**Table of densities of states at the Fermi level for crystals that contain nitrogen**

Here are the densities of states at the Fermi level of 16 crystals that contain nitrogen, as obtained from PBEsol calculations with FLEUR MaX-R8.1. The crystal structures were relaxed with PBE beforehand, and these calculations use those geometries. The mean atomic mass is not a calculated result. It follows directly from the chemical formula.

| crystal | structure | DOS at the Fermi level (states/eV per atom) | mean atomic mass (u) |
|---|---|---|---|
| TaV2RuCN3 | P3m1 | 0.60 | 54.74 |
| VN | WC type | 0.14 | 32.47 |
| TaV2MoCN3 | P3m1 | 0.26 | 54.10 |
| Ga2PN | P3m1 | 0.11 | 46.11 |
| TaV2WCN3 | P3m1 | 0.22 | 65.09 |
| ZrN | WC type | 0.91 | 52.62 |
| Zr2HfCN2 | I4/mmm | 0.27 | 66.83 |
| TaN | WC type | 0.03 | 97.48 |
| WN | WC type | 0.51 | 98.92 |
| NbN | wurtzite | 0.29 | 53.46 |
| Al2AsN | P3m1 | 0.11 | 35.72 |
| NbN | rock salt | 0.43 | 53.46 |
| HfTi2CN2 | I4/mmm | 0.39 | 52.37 |
| MoN | WC type | 0.54 | 54.98 |
| NbN | WC type | 0.11 | 53.46 |
| HfN | WC type | 0.88 | 96.25 |

There is no clear trend between the density of states at the Fermi level and the mean atomic mass here.